## Calculated maximum zone-centre phonon frequency without LO shift and density of crystals that contain thallium

The table below lists the maximum zone-centre phonon frequency without LO shift and density of 8 crystals that contain thallium, all calculated with PBE in VASP.

```json
[
  {"crystal": "Tl3BrF2", "structure": "P-6m2", "max. phonon at Γ, no LO shift (cm⁻¹)": 208.4, "density (g/cm³)": 7.46},
  {"crystal": "AlTlSeS", "structure": "P4/mmm", "max. phonon at Γ, no LO shift (cm⁻¹)": 200.0, "density (g/cm³)": 6.13},
  {"crystal": "Mg2AlTl", "structure": "F-43m", "max. phonon at Γ, no LO shift (cm⁻¹)": 196.0, "density (g/cm³)": 5.04},
  {"crystal": "Mg2GaTl", "structure": "F-43m", "max. phonon at Γ, no LO shift (cm⁻¹)": 181.7, "density (g/cm³)": 5.72},
  {"crystal": "Tl2CdSnTe4", "structure": "I-42m", "max. phonon at Γ, no LO shift (cm⁻¹)": 178.1, "density (g/cm³)": 6.92},
  {"crystal": "Mg2InTl", "structure": "F-43m", "max. phonon at Γ, no LO shift (cm⁻¹)": 159.7, "density (g/cm³)": 5.93},
  {"crystal": "Tl3SbTe3", "structure": "R3m", "max. phonon at Γ, no LO shift (cm⁻¹)": 153.2, "density (g/cm³)": 7.01},
  {"crystal": "Tl2BrCl", "structure": "P4/mmm", "max. phonon at Γ, no LO shift (cm⁻¹)": 126.0, "density (g/cm³)": 6.93}
]
```

Tl3BrF2 stands out with the highest density in the table (7.46 g/cm³), and Mg2AlTl has the lowest density (5.04 g/cm³). The density does not follow the maximum zone-centre phonon frequency without LO shift in any obvious way here. Moving down a group changes the density in a steady upward way here: Mg2AlTl 5.04 g/cm³, Mg2GaTl 5.72 g/cm³, Mg2InTl 5.93 g/cm³. The 3 crystals that contain magnesium have a mean density of 5.56 g/cm³, compared with 6.89 g/cm³ for the rest.